The following table collects calculated values of the electron affinity, ionisation energy and band gap for 12 films that contain phosphorus. Each value was obtained with HSE06@PBE, as implemented in GPAW 26.7.0. The geometries used here come from an earlier relaxation with PBEsol.

| crystal | crystal structure | film | electron affinity (eV) | ionisation energy (eV) | band gap (eV) |
|---|---|---|---|---|---|
| BeSnP2(110) | I-42d | 5.7 Å | 5.1 | 5.684 | 0.6 |
| Sr2InPO6(110) | Fm-3m | 10.9 Å | 4.7 | 6.516 | 1.8 |
| AlIn2P3(010) | Cc | 6.1 Å | 4.6 | 5.805 | 1.2 |
| BP(10-10) | wurtzite | 8.3 Å | 4.1 | 5.524 | 1.5 |
| AlGa2In3P6(100) | C2 | 18.0 Å | 3.9 | 5.747 | 1.9 |
| Ga5As3P2(100) | Imm2 | 7.9 Å | 3.8 | 5.495 | 1.7 |
| GaAlP2(11-20) | P3m1 | 11.5 Å | 3.8 | 6.012 | 2.2 |
| Ga2AsP(11-20) | P3m1 | 3.9 Å | 3.5 | 6.074 | 2.6 |
| AlGa2P3(11-20) | P3m1 | 3.9 Å | 3.5 | 6.191 | 2.7 |
| AlInP2(11-20) | R3m | 4.0 Å | 3.4 | 6.176 | 2.7 |
| GaIn2P3(100) | Imm2 | 4.0 Å | 3.4 | 5.853 | 2.5 |
| Zn2PI(11-20) | P3m1 | 6.1 Å | 3.2 | 6.117 | 2.9 |

In general, the electron affinity falls as the band gap rises, though not in every case. The tendency does not hold for Sr2InPO6(110) and BP(10-10): Sr2InPO6(110) has the larger band gap, 1.8 eV against 1.5 eV, but a larger electron affinity, 4.7 eV against 4.1 eV. The electron affinity ranges from 3.2 eV for Zn2PI(11-20) to 5.1 eV for BeSnP2(110). Averaged over the 6 crystals that contain gallium, the electron affinity is 3.6 eV. The remaining crystals average 4.2 eV.